For this report, 9 crystals of space group I4/mmm were studied. Their Drude plasma energy, volume per atom and Fermi velocity, as calculated with r2SCAN in the unnamed plane-wave code, are shown in the table.

| crystal | Drude plasma energy (eV) | volume per atom (Å³) | mean Fermi velocity (×10⁵ m/s) |
|---|---|---|---|
| Cu2Pd | 6.72 | 12.6 | 9.14 |
| NbW2 | 6.92 | 16.5 | 8.42 |
| ZrGa3 | 5.27 | 17.2 | 8.02 |
| NbMo2 | 7.27 | 16.4 | 7.81 |
| NiCu3 | 6.25 | 11.1 | 5.73 |
| LaO2 | 5.02 | 13.6 | 5.41 |
| Ta2CuIr | 5.66 | 15.3 | 4.57 |
| NbPd2 | 4.32 | 15.9 | 3.73 |
| Pt2Mo | 2.64 | 15.5 | 2.41 |

When the crystals are compared, those with a higher Fermi velocity usually also show a higher Drude plasma energy, though there may be exceptions. Cu2Pd departs from this tendency: its Fermi velocity is higher than that of NbMo2 (9.14 ×10⁵ m/s against 7.81 ×10⁵ m/s), yet its Drude plasma energy is lower (6.72 eV against 7.27 eV). The same kind of deviation appears for ZrGa3 and NiCu3. The Fermi velocity of ZrGa3 is higher (8.02 ×10⁵ m/s against 5.73 ×10⁵ m/s), while its Drude plasma energy, 5.27 eV, is lower than the value of 6.25 eV for NiCu3. Looking at the Drude plasma energy, the two ends of the range are NbMo2 with 7.27 eV and Pt2Mo with 2.64 eV.